**Films that contain nitrogen: mean nearest-neighbour distance and work function**

The values of mean nearest-neighbour distance and work function in the table come from PBEsol calculations in VASP 6.6.1 on 13 films that contain nitrogen.

| crystal | crystal structure | film | mean nearest-neighbour distance (Å) | work function (eV) |
|---|---|---|---|---|
| SrCaN(11-20) | – | 7 Å, Sr at the surface | 2.2840 | 2.12 |
| YScIn2N4(110) | – | 9 Å, Y at the surface | 2.2516 | 3.36 |
| ScN(001) | – | 11 Å, Sc at the surface | 2.1883 | 3.57 |
| ScInN2(010) | C2/m | 4.9 Å | 2.1841 | 4.14 |
| ZrHfCN(11-20) | R3m | 8.1 Å | 2.1824 | 3.23 |
| Hf2SeN2(10-11) | P-3m1 | 5.6 Å | 2.1482 | 3.37 |
| Nb2CN(010) | Pmmn | 8.8 Å | 2.1307 | 3.36 |
| NbN(11-20) | WC type | 5.9 Å | 2.1027 | 4.08 |
| CaMgN(11-20) | – | 7 Å, Mg at the surface | 2.0825 | 3.10 |
| Ti3CN2(010) | Cmmm | 19.1 Å | 2.0812 | 3.46 |
| GaN(110) | rock salt | 10.5 Å | 2.0424 | 4.75 |
| Ti2N(001) | rutile | 7.5 Å | 1.9920 | 3.19 |
| Sc2Al2InN5(100) | C2/m | 4.4 Å | 1.9486 | 3.02 |

The mean nearest-neighbour distance does not follow the work function in any clear way here. GaN(110) shows the largest work function in the table (4.75 eV), while SrCaN(11-20) shows the smallest (2.12 eV).